### Calculated band gaps of crystals of space group Cm

We start with 8 crystals of space group Cm. Their band gaps were calculated with LAK in VASP, and the table shows the results. Before these calculations, the structures had been relaxed with another method, r2SCAN+rVV10. The mean atomic mass, by contrast, is not a result of the calculations. It can be found from the formula.

| crystal | band gap (eV) | mean atomic mass (u) |
|---|---|---|
| NbWSe4 | 0.0 | 99 |
| NbWTe4 | 0.0 | 131 |
| NbWS4 | 0.0 | 67 |
| CdPbS2 | 0.3 | 96 |
| Sn3Sb6Te11Se | 0.3 | 122 |
| GeBiSbTe4 | 0.4 | 131 |
| Sn3Bi6Te11Se | 0.8 | 147 |
| W3Te5S | 1.0 | 136 |

Taking the mean band gap of the 3 crystals that contain niobium gives 0.0 eV, and the same mean for all the others gives 0.6 eV. If you sort the table by band gap, you will find that a larger band gap generally means a higher mean atomic mass. CdPbS2 and NbWTe4 are an example that does not fit. Although the band gap of CdPbS2 is larger (0.3 eV, versus 0.0 eV for NbWTe4), its mean atomic mass is lower (96 u, versus 131 u).